For each of 12 point defects in crystals that contain platinum, the table gives change in volume per atom and distance to the site's neighbours. Values are results of PBEsol calculations carried out with CP2K.

```
crystal	crystal structure	defect	change in volume (%)	mean distance to neighbours (Å)
AuPt7	Fm-3m	14.3% Pd	-0.42	2.785
PtSn2	fluorite	Ni-doped, cell of 24 atoms	-1.30	2.764
AlCuPt2	P4/mmm	25% Ag	2.42	2.751
Pt2Ge	P-62m	16.7% Pd	-0.70	2.726
Pt2SiGe	Pmn2_1	12.5% Ga	-0.36	2.686
PdPt3Si3Ge	Pm	16.7% As, +1.5% biaxial strain in the (100) plane	1.36	2.682
PdPt3Si2Ge2	Pm	25% Al	-1.07	2.664
NiPt3Si4	Pm	12.5% As	2.08	2.638
Pt3IrSi4	Pm	25% Ga	1.76	2.620
Ga2Pt	I4/mmm	6.25% Zn, −0.8% biaxial strain in the (001) plane	-0.19	2.602
Co2NiPtSi4	Pm	25% Al	1.79	2.492
PtAs2	Pa-3	Co-doped, cell of 24 atoms	-1.85	2.380
```

No clear dependence of the change in volume per atom on the distance to the site's neighbours can be read from the table. The change in volume per atom ranges from -1.85 % for Co-doped PtAs2 to 2.42 % for AlCuPt2 with 25% Ag. A similar distance to the site's neighbours does not imply a similar change in volume per atom: Pt2SiGe with 12.5% Ga and PdPt3Si3Ge with 16.7% As have distances to the site's neighbours of 2.686 Å and 2.682 Å, but changes in volume per atom of -0.36 % and 1.36 %.